Films that contain tantalum: computed ionisation energy, electron affinity and minimum direct gap

Calculations with PBE in CP2K were carried out for 12 films that contain tantalum, and the resulting ionisation energy, electron affinity and minimum direct gap are collected in the table. The crystal structures had been relaxed beforehand with PBEsol, a different method from the one used here.

| crystal | crystal structure | film | ionisation energy (eV) | electron affinity (eV) | minimum direct gap (eV) |
|---|---|---|---|---|---|
| YTaO4(010) | P2/c | 5.4 Å | 7.7 | 2.998 | 4.718 |
| TaAlO4(001) | C2/m | 6.2 Å | 6.8 | 2.382 | 4.426 |
| LaTaO4(001) | P2_1/c | 3.8 Å | 5.8 | 1.626 | 4.229 |
| Ta2O5(110) | Cmmm | 7.4 Å | 6.6 | 3.855 | 3.498 |
| Na2TaNbO6(11-20) | R-3 | 5.5 Å | 6.0 | 2.541 | 3.494 |
| ScTaO4(001) | P2/c | 10.2 Å | 6.7 | 3.329 | 3.375 |
| SrTaNO2(010) | Pmc2_1 | 5.7 Å | 3.6 | 0.811 | 3.150 |
| TaVCdO6(010) | Cm | 7.4 Å | 6.8 | 4.406 | 2.442 |
| TaNO(001) | C2/m | 19.2 Å | 6.1 | 4.339 | 1.924 |
| MgTa2O6(001) | P4_2/mnm | 4.6 Å | 7.4 | 5.722 | 1.659 |
| TaGe2Sb(11-20) | R3m | 3.7 Å | 4.8 | 4.329 | 0.567 |
| TaInSe2S2(001) | P2_1/c | 12.7 Å | 5.8 | 5.534 | 0.476 |

Electron affinity and minimum direct gap run roughly against each other: the crystals with a larger electron affinity mostly have a smaller minimum direct gap. A counterexample is given by YTaO4(010) and SrTaNO2(010). Although YTaO4(010) has the larger electron affinity (2.998 eV against 0.811 eV), a larger minimum direct gap is obtained for it (4.718 eV against 3.150 eV). The same is seen when TaVCdO6(010) is compared with TaGe2Sb(11-20). Although the electron affinity of TaVCdO6(010) is larger (4.406 eV vs. 4.329 eV), the minimum direct gap of TaVCdO6(010) is larger, at 2.442 eV compared with 0.567 eV for TaGe2Sb(11-20). TaVCdO6(010) and TaGe2Sb(11-20) have almost the same electron affinity (4.406 eV and 4.329 eV), but clearly differ in minimum direct gap (2.442 eV and 0.567 eV). The largest electron affinity in the table is found for MgTa2O6(001) (5.722 eV), and the smallest electron affinity for SrTaNO2(010) (0.811 eV).